The values below are calculated with PBEsol in VASP and cover the heat capacity at 300 K, effective electron mass, Young's modulus and linear thermal expansion coefficient at 300 K of 6 crystals that contain oxygen.

| crystal | structure | isobaric heat capacity at 300 K (J/(K·mol of atoms)) | electron mass (mₑ) | Young's modulus (GPa) | linear thermal expansion at 300 K (×10⁻⁶/K) |
|---|---|---|---|---|---|
| Rb2O | antifluorite | 25.71 | 0.339 | 27 | 38 |
| Rb3NbO8 | I-42m | 21.20 | 1.989 | 38 | 37 |
| BaSrCu4O4 | I-4m2 | 21.77 | 0.362 | 67 | 15 |
| Ga2InCu3O6 | C2/m | 19.81 | 0.464 | 141 | 6 |
| AlCu3Rh2O6 | C2/m | 18.50 | 0.844 | 150 | 5 |
| YTaO4 | I4_1/amd | 19.47 | 0.595 | 116 | 3 |

In most cases, the crystal with the higher heat capacity at 300 K has the smaller effective electron mass. Rb3NbO8 departs from this trend: its heat capacity at 300 K is higher than that of YTaO4 (21.20 J/(K·mol of atoms) against 19.47 J/(K·mol of atoms)), yet its effective electron mass is larger (1.989 mₑ against 0.595 mₑ).